None of the numbers in this table were measured. They are the change in volume per atom and distance to the site's neighbours of 14 germanium-doped crystals, computed with PET-OMat-S in UPET.

| crystal | crystal structure | defect | change in volume (%) | mean distance to neighbours (Å) |
|---|---|---|---|---|
| In2Bi3Sb | P-6m2 | Ge-doped, cell of 24 atoms | -1.09 | 3.0379 |
| Ti3AlC | Pm-3m | Ge-doped, cell of 40 atoms | -0.30 | 2.9409 |
| Li2AgSb | Cmcm | Ge-doped, cell of 32 atoms | -1.96 | 2.8306 |
| InCo3BiS2 | R-3m | Ge-doped, cell of 28 atoms | -2.54 | 2.6759 |
| InCuSe2 | I-42d | Ge-doped, cell of 32 atoms | -0.51 | 2.6043 |
| Al5SbAs4 | R3m | Ge-doped, cell of 40 atoms | 0.33 | 2.5959 |
| Co | fcc | Ge-doped, cell of 27 atoms | 0.72 | 2.5387 |
| Ga2InSb2P | P3m1 | Ge-doped, cell of 24 atoms | -2.80 | 2.5040 |
| AlN | wurtzite | Ge-doped, cell of 48 atoms | 3.85 | 2.2871 |
| SiS2 | I-42d | Ge-doped, cell of 48 atoms | 0.62 | 2.2501 |
| In6PN5 | Cm | Ge-doped, cell of 36 atoms | -1.20 | 2.0424 |
| VGaC2 | Cm | Ge-doped, cell of 40 atoms | -0.25 | 1.9982 |
| PbO2 | Pa-3 | Ge-doped, cell of 48 atoms | -2.47 | 1.9775 |
| SiO2 | I-4 | Ge-doped, cell of 36 atoms | 0.38 | 1.7489 |

The change in volume per atom does not appear to follow the distance to the site's neighbours in any clear way for this set of crystals. The change in volume per atom ranges from -2.80 % for Ge-doped Ga2InSb2P up to 3.85 % for Ge-doped AlN.

The crystals Ge-doped AlN and Ge-doped SiS2 have nearly the same distance to the site's neighbours, 2.2871 Å and 2.2501 Å, yet their change in volume per atom differs clearly: 3.85 % against 0.62 %. If we separate the 3 crystals that contain aluminium from the rest, the mean change in volume per atom comes to 1.29 % for that group and -1.01 % for the others.